# Maximum atomic spin moment and density of states near the Fermi level for a set of point defects in crystals that contain iron

The following table gives maximum atomic spin moment and density of states near the Fermi level for each of 9 point defects in crystals that contain iron, as calculated at the TPSS level in VASP. The crystal structures used here had been relaxed beforehand with PBEsol.

| crystal | crystal structure | defect | max. spin moment of an atom (μB) | DOS within 0.4 eV of the Fermi level (states/eV per atom) |
|---|---|---|---|---|
| LiFeP | P4/nmm | 25% Cr | 0.80 | 0.60 |
| Fe3Ni5PdPt3 | Pmmm | 20% Cu | 3.08 | 0.87 |
| Fe3Pt | Cu3Au type | 12.5% Pb | 2.63 | 1.05 |
| Fe2PdPt | I4/mmm | Pd vacancy, cell of 31 atoms | 2.96 | 0.72 |
| FePt3 | Cu3Au type | 25% Ru | 3.21 | 1.18 |
| Fe2Ni9Pt | P4/mmm | 11.1% Cu | 2.85 | 0.99 |
| Mn2FeSe2S | P3m1 | Se vacancy (next to 3 Fe and 3 Mn), cell of 23 atoms | 3.90 | 0.66 |
| Mn2FeSi | Heusler | Si vacancy, cell of 31 atoms | 1.92 | 0.94 |
| Mn3Fe3Si2 | P-6m2 | 25% Ga | 1.59 | 0.88 |

At the upper end of the maximum atomic spin moment column stands the Se vacancy in Mn2FeSe2S with 3.90 μB. At the lower end stands LiFeP with 25% Cr with 0.80 μB. In this table, the density of states near the Fermi level and the maximum atomic spin moment show no clear relation to each other. Fe3Ni5PdPt3 with 20% Cu and Mn3Fe3Si2 with 25% Ga have nearly the same density of states near the Fermi level (0.87 states/eV per atom and 0.88 states/eV per atom), but their maximum atomic spin moment differs clearly: 3.08 μB against 1.59 μB. If the table is split into the 5 crystals that contain platinum and the remainder, the mean maximum atomic spin moment is 2.95 μB in the first group and 2.05 μB in the second.